Point defects in crystals that contain nitrogen compared by change in volume per atom, density of states near the Fermi level and distance to the site's neighbours

The values of change in volume per atom, density of states near the Fermi level and distance to the site's neighbours in this table are calculated, not measured. They come from r2SCAN runs in VASP 6.6.1 for 9 point defects in crystals that contain nitrogen.

```
crystal,crystal structure,defect,change in volume (%),DOS within 0.4 eV of the Fermi level (states/eV per atom),mean distance to neighbours (Å)
TiNbN2,I4_1/amd,25% Ta,-0.01,0.45,2.1572
Hf8N5,P-4m2,"P-doped, cell of 26 atoms",3.92,0.43,2.3991
Ti3Mo5N8,Pmm2,12.5% H,-0.02,0.37,2.2057
TaWN2,Pmm2,12.5% O,1.30,0.37,2.2832
TaW2N3,P-6m2,16.7% O,10.75,0.36,2.4258
YIn3N4,Pm-3m,12.5% C,1.22,0.32,2.3693
Zr5HfN6,C2/m,8.33% C,0.74,0.31,2.2751
HfN,rock salt,"Y-doped, cell of 32 atoms",1.34,0.28,2.3312
HfNb5N6,P-6m2,5.56% O,0.17,0.23,2.2590
```

The change in volume per atom and the distance to the site's neighbours tend to rise together. Some crystals do not follow this. TiNbN2 with 25% Ta and Ti3Mo5N8 with 12.5% H do not fit the tendency. The change in volume per atom is -0.01 % for TiNbN2 with 25% Ta and -0.02 % for Ti3Mo5N8 with 12.5% H. The distance to the site's neighbours is 2.1572 Å for TiNbN2 with 25% Ta and 2.2057 Å for Ti3Mo5N8 with 12.5% H, so the distance to the site's neighbours of TiNbN2 with 25% Ta is smaller. The largest change in volume per atom here is 10.75 %, for TaW2N3 with 16.7% O. The smallest is -0.02 %, for Ti3Mo5N8 with 12.5% H.